Table of crystals of space group Pmn2_1 with Young's modulus and mean nearest-neighbour distance

Here are 7 crystals of space group Pmn2_1 with their Young's modulus and mean nearest-neighbour distance. These values come from LDA calculations run in VASP.

```
crystal,Young's modulus (GPa),mean nearest-neighbour distance (Å)
InPt2As,116,2.56
IrSbS,214,2.44
PtIrSi2,281,2.40
SiGe2,138,2.39
Al2AsP,112,2.38
GaInN2,204,1.97
InAlN2,216,1.94
```

If you compare the Young's modulus column with the mean nearest-neighbour distance column, there is no clear pattern between them in this set. In this set, InPt2As has the largest mean nearest-neighbour distance, 2.56 Å, and InAlN2 the smallest, 1.94 Å. Compare IrSbS and InAlN2. Their Young's modulus is almost equal, 214 GPa and 216 GPa, while the mean nearest-neighbour distance is 2.44 Å for IrSbS and 1.94 Å for InAlN2.